## Calculated maximum atomic spin moments for crystals of four elements

With LDA (VWN) in FLEUR, the maximum atomic spin moments were calculated for 8 crystals of four elements. The results are listed in the table. Relaxation of the structures was done beforehand, with PBEsol. The mean atomic mass is not a result of the calculations. It follows from the formula.

```
crystal	max. spin moment of an atom (μB)	mean atomic mass (u)
Li3Ni3AgO8 (R-3m)	0.6	28.85
YFeNi3Cu (P-6m2)	2.3	64.06
MnFeNi9Pt (P4mm)	3.0	69.51
TiVCo4Sn2 (P4/nmm)	0.9	71.50
Fe9CoPdPt (Pm)	2.7	71.92
SmGd2AlN (P4/mmm)	7.0	101.17
Y2MnCoPb2 (P-4m2)	3.2	117.68
La2MnCoPb2 (P-4m2)	3.3	134.35
```

The mean atomic mass and the maximum atomic spin moment tend to rise together. A higher mean atomic mass is mostly found with a larger maximum atomic spin moment. Against this tendency, the maximum atomic spin moment of TiVCo4Sn2 (0.9 μB) is smaller than that of YFeNi3Cu (2.3 μB), although TiVCo4Sn2 has a higher mean atomic mass (71.50 u against 64.06 u). At the top of the range in maximum atomic spin moment stands SmGd2AlN, with 7.0 μB. At the bottom stands Li3Ni3AgO8, with 0.6 μB.